For 6 crystals that contain selenium we calculated the volume per atom, formation energy and density with LDA, using SIESTA, and the results are collected in the following table.

| crystal | volume per atom (Å³) | formation energy (eV/atom) | density (g/cm³) |
|---|---|---|---|
| TiSn2SeS5 (P3m1) | 21.1 | −0.793 | 4.6 |
| Nb2WSnSe8 (Imm2) | 22.1 | −0.520 | 7.0 |
| Zn5Te2SeS2 (R3m) | 22.4 | −0.541 | 5.4 |
| NbBiSe4 (Pmn2_1) | 25.3 | −0.519 | 6.8 |
| Pb4Te3Se (C2/m) | 31.6 | −0.436 | 8.5 |
| ScSnSe2I (I-4m2) | 31.9 | −0.986 | 4.7 |

On the whole, the density goes up with the formation energy: where the formation energy is higher, the density tends to be higher too. TiSn2SeS5 and ScSnSe2I go against this. Although TiSn2SeS5 has the higher formation energy of the two, −0.793 eV/atom against −0.986 eV/atom, its density is lower, 4.6 g/cm³ against 4.7 g/cm³. The density spans from 4.6 g/cm³ for TiSn2SeS5 to 8.5 g/cm³ for Pb4Te3Se.

With LDA, we expect volumes that are slightly too small and, as a result, densities that are slightly too high.